For 13 cadmium-doped crystals that contain arsenic, the substitution energy, distance to the site's neighbours and change in volume per atom were computed with r2SCAN in VASP. The table shows them.

| crystal | crystal structure | defect | substitution energy (eV) | mean distance to neighbours (Å) | change in volume (%) |
|---|---|---|---|---|---|
| AlGa2As3 | P6_3mc | Cd-doped, cell of 36 atoms | 1.221 | 2.602 | 1.05 |
| In4AsP3 | R3m | Cd-doped, cell of 32 atoms | 1.143 | 2.563 | -0.15 |
| AlGa3SbAs3 | Amm2 | Cd-doped, cell of 32 atoms | 1.026 | 2.632 | 1.03 |
| AlGa2Sb2As | P3m1 | Cd-doped, cell of 24 atoms | 0.994 | 2.715 | 0.96 |
| In2AsP | P3m1 | Cd-doped, cell of 36 atoms | 0.986 | 2.597 | -0.16 |
| SrAgAs | P6_3/mmc | Cd-doped, cell of 24 atoms | 0.864 | 2.663 | 1.15 |
| In3SbAs2 | Cm | Cd-doped, cell of 24 atoms | 0.774 | 2.677 | -0.59 |
| AlAs | rock salt | Cd-doped, cell of 32 atoms | 0.716 | 2.760 | 1.46 |
| AlIn4Sb4As | R3m | Cd-doped, cell of 30 atoms | 0.639 | 2.784 | -0.53 |
| Al3InSb3As | R3m | Cd-doped, cell of 32 atoms | 0.466 | 2.756 | -0.54 |
| AlIn2Sb2As | P3m1 | Cd-doped, cell of 24 atoms | 0.238 | 2.754 | 0.71 |
| Al2In3Sb3As2 | R3m | Cd-doped, cell of 30 atoms | 0.177 | 2.766 | 0.31 |
| Ag3AsSe4 | I-42m | Cd-doped, cell of 32 atoms | -0.747 | 2.666 | 0.90 |

In most cases, the crystal with the larger distance to the site's neighbours has the lower substitution energy. Not every pair follows the tendency. Cd-doped AlAs has a larger distance to the site's neighbours than Cd-doped Ag3AsSe4 (2.760 Å against 2.666 Å), yet its substitution energy of 0.716 eV is higher than the -0.747 eV of Cd-doped Ag3AsSe4. Split the table by whether the crystals contain gallium: the 3 that do average 1.080 eV in substitution energy, the others 0.526 eV. Cd-doped AlGa2As3 has the highest substitution energy in the table (1.221 eV). The lowest substitution energy belongs to Cd-doped Ag3AsSe4 (-0.747 eV). For Cd-doped SrAgAs and Cd-doped Ag3AsSe4, the distance to the site's neighbours hardly differs (2.663 Å, 2.666 Å), while the substitution energy does (0.864 eV, -0.747 eV).

Defect energies are for neutral defects, with atoms exchanged with the pure elements.